**Calculated Young's modulus and elastic constant C44 of crystals that contain antimony**

We calculated the Young's modulus and elastic constant C44 of 8 crystals that contain antimony with PET-MAD-S 1.6+D3(BJ), using UPET, and collected the results in the table below.

| crystal | structure | Young's modulus (GPa) | C44 (GPa) |
|---|---|---|---|
| Ga5SbAs2P2 | R3m | 101.15 | 36.32 |
| Al4SbAs3 | P-43m | 92.67 | 48.35 |
| Al4SbAs3 | R3m | 91.09 | 32.51 |
| AlGa2InSb4 | P3m1 | 66.51 | 20.88 |
| In7Sb4P3 | R3m | 59.67 | 20.32 |
| Bi3SbS6 | R3m | 54.40 | 20.36 |
| CsHgSb | P6_3/mmc | 37.30 | 11.22 |
| BiSbI6 | P312 | 15.93 | 4.00 |

Looking at the elastic constant C44, Al4SbAs3 (P-43m) comes out on top with 48.35 GPa, and BiSbI6 comes last with 4.00 GPa. As a rule of thumb for this table, the higher the elastic constant C44, the higher the Young's modulus, although the trend is not strict. The trend does not hold for Al4SbAs3 (P-43m) and Ga5SbAs2P2. The elastic constant C44 is 48.35 GPa for Al4SbAs3 (P-43m) and 36.32 GPa for Ga5SbAs2P2, while the Young's modulus is 92.67 GPa for Al4SbAs3 (P-43m), which is lower than the 101.15 GPa of Ga5SbAs2P2.